**Films with (11-20) faces, electron affinity, band gap and ionisation energy**

The table below gives electron affinity, band gap and ionisation energy for 19 films with (11-20) faces, all calculated with PBE0@PBE using GPAW 26.7.0. Structure relaxation was done earlier with PBE, and I kept those structures here.

```
crystal              crystal structure                    film  electron affinity (eV)  band gap (eV)  ionisation energy (eV)
Sr2NF(11-20)                      R-3m                   3.8 Å                     1.2          1.976                    3.22
Cs2O(11-20)                       R-3m                   8.5 Å                     1.0          2.582                    3.53
SnPbTeS(11-20)                     R3m                   6.6 Å                     3.6          1.423                    5.03
Li2ZnCdP2(11-20)                   R3m                   4.2 Å                     2.2          2.814                    5.04
SnPbSeS(11-20)                     R3m                   4.3 Å                     2.9          2.631                    5.49
MgHgTeSe(11-20)                    R3m                  13.5 Å                     3.8          2.261                    6.07
AlAs(11-20)                   wurtzite                  12.1 Å                     3.3          2.885                    6.15
Cd2TeSe(11-20)                    P3m1                   9.1 Å                     3.6          2.821                    6.45
BeCdTeSe(11-20)                   P3m1                   6.2 Å                     3.2          3.429                    6.60
CsGeBr3(11-20)                     R3m                   4.0 Å                     2.1          4.527                    6.67
ZnSiN2(11-20)                      R3m                   6.2 Å                     3.6          3.442                    7.03
ZnCd2SeS2(11-20)                  P3m1                   4.1 Å                     3.2          3.861                    7.05
GaAlN2(11-20)                     P3m1                   9.5 Å                     2.9          4.204                    7.08
AlN(11-20)                    wurtzite                   6.3 Å                     2.4          4.713                    7.14
Sr3Ca2PbCl12(11-20)                  –  8 Å, Ca at the surface                     1.4          6.045                    7.49
MgZnO2(11-20)                     P3m1                   9.9 Å                     3.2          4.507                    7.66
Sr3Ge2PbCl12(11-20)                  –  8 Å, Ge at the surface                     2.4          5.303                    7.71
SrPbCl4(11-20)                    R-3m                   5.0 Å                     2.3          6.015                    8.30
NaHClF(11-20)                      R3m                   4.1 Å                     1.5          7.412                    8.95
```

As a rule, the higher the ionisation energy, the larger the band gap, although the trend is not strict. One exception is MgHgTeSe(11-20): its ionisation energy is higher than that of Li2ZnCdP2(11-20) (6.07 eV against 5.04 eV), yet its band gap is smaller (2.261 eV against 2.814 eV). The 4 crystals that contain chlorine have a mean band gap of 6.194 eV. The others average 3.205 eV.